**Point defects in crystals that contain copper: maximum atomic spin moment and maximum gap near the Fermi level**

The table lists the maximum atomic spin moment and maximum gap near the Fermi level of 9 point defects in crystals that contain copper, all calculated with PBEsol in GPAW 26.7.0.

```json
[
  {"crystal": "AlCuCl4", "crystal structure": "P-42c", "defect": "Sn-doped, cell of 24 atoms", "max. spin moment of an atom (μB)": 0.12, "max. gap near the Fermi level (eV)": 2.5},
  {"crystal": "AlCuSe2", "crystal structure": "I-42d", "defect": "Cu-on-Al antisite, cell of 32 atoms", "max. spin moment of an atom (μB)": 0.00, "max. gap near the Fermi level (eV)": 0.9},
  {"crystal": "NbCu3S4", "crystal structure": "P-43m", "defect": "Pb-doped, cell of 32 atoms", "max. spin moment of an atom (μB)": 0.21, "max. gap near the Fermi level (eV)": 0.9},
  {"crystal": "Cu8SO3", "crystal structure": "P-42m", "defect": "S-on-Cu antisite (next to 2 O), cell of 24 atoms", "max. spin moment of an atom (μB)": 0.14, "max. gap near the Fermi level (eV)": 0.7},
  {"crystal": "InCuGeSe4", "crystal structure": "I-4", "defect": "In vacancy, cell of 34 atoms", "max. spin moment of an atom (μB)": 0.05, "max. gap near the Fermi level (eV)": 0.7},
  {"crystal": "ScInCu2O4", "crystal structure": "P2/m", "defect": "Pd-doped, cell of 32 atoms", "max. spin moment of an atom (μB)": 0.36, "max. gap near the Fermi level (eV)": 0.6},
  {"crystal": "CuCrO2", "crystal structure": "C2/m", "defect": "Pb-doped, cell of 32 atoms", "max. spin moment of an atom (μB)": 2.60, "max. gap near the Fermi level (eV)": 0.6},
  {"crystal": "SrCu2O2", "crystal structure": "I4_1/amd", "defect": "12.5% Co", "max. spin moment of an atom (μB)": 1.72, "max. gap near the Fermi level (eV)": 0.5},
  {"crystal": "InCuO2", "crystal structure": "P6_3/mmc", "defect": "In vacancy, cell of 31 atoms", "max. spin moment of an atom (μB)": 0.23, "max. gap near the Fermi level (eV)": 0.2}
]
```

The In vacancy in InCuO2 has the smallest maximum gap near the Fermi level of the set and Sn-doped AlCuCl4 the largest, with 0.2 eV and 2.5 eV. As a rule, the crystals with the larger maximum gap near the Fermi level show the smaller maximum atomic spin moment. One exception involves Pb-doped CuCrO2 and the In vacancy in InCuO2. Although Pb-doped CuCrO2 has the larger maximum gap near the Fermi level, with 0.6 eV against 0.2 eV, its maximum atomic spin moment of 2.60 μB is larger than that of the In vacancy in InCuO2, 0.23 μB.